### Calculated density of states near the Fermi level and change in volume per atom for point defects in crystals that contain carbon

For 8 point defects in crystals that contain carbon the calculated density of states near the Fermi level and change in volume per atom are given below. The calculations used HSEsol and were run in the unnamed plane-wave code.

\begin{tabular}{lrrrr}
\hline
crystal & crystal structure & defect & DOS within 0.4 eV of the Fermi level (states/eV per atom) & change in volume (\%) \\
\hline
ZrHf2C2 & R-3m & B-doped, cell of 35 atoms & 0.37 & 0.75 \\
Nb2AlMo2C3 & P6\_3/mmc & 25\% W & 0.35 & 0.07 \\
Ga2Mo2C & P6\_3/mmc & 6.25\% V & 0.32 & -0.76 \\
Ta2GaC & P6\_3/mmc & W-doped, cell of 32 atoms & 0.28 & -0.40 \\
Ti2AlC & P6\_3/mmc & 12.5\% Sn & 0.26 & 0.71 \\
NbWSi2C4 & P3m1 & B-doped, cell of 32 atoms & 0.24 & 0.88 \\
Zr5C3N2 & R-3m & Ti-doped, cell of 30 atoms & 0.19 & -1.36 \\
TiC & rock salt & Nb-doped, cell of 54 atoms & 0.11 & 0.46 \\
\hline
\end{tabular}

Knowing the density of states near the Fermi level of a crystal here says little about its change in volume per atom. The density of states near the Fermi level is highest for B-doped ZrHf2C2, with 0.37 states/eV per atom, and lowest for Nb-doped TiC, with 0.11 states/eV per atom.